## Survey of volume per atom and density across crystals of space group Pm-3m

Calculations with PBE in the unnamed plane-wave code give the volume per atom and density of 8 crystals of space group Pm-3m. The table collects the results. The mean atomic mass in the table was not computed. It is fixed by the chemical formula. Calculated with PBE, volumes are usually slightly too large. This makes the densities slightly too low.

```
crystal  volume per atom (Å³)  mean atomic mass (u)  density (g/cm³)
HfH3F                    10.4                    40              6.4
Sc                       26.3                    45              2.8
Os3H8                    13.1                    53              6.7
LuTi3F                   17.1                    68              6.6
Ga3InN                   17.7                    68              6.3
Ga                       20.2                    70              5.7
Ag3SF                    19.2                    75              6.5
Cs3LiCd                  87.2                   104              2.0
```

Crystals with a larger volume per atom tend to have a lower density. The rule is not strict. LuTi3F is an exception. Its volume per atom is larger than that of HfH3F (17.1 Å³ against 10.4 Å³). Yet its density, 6.6 g/cm³, is higher than that of HfH3F, 6.4 g/cm³. Recall that density is mean atomic mass divided by volume per atom. When these are given in u and Å³, multiplication by 1.6605 yields g/cm³. The density spans a range from 2.0 g/cm³ for Cs3LiCd to 6.7 g/cm³ for Os3H8.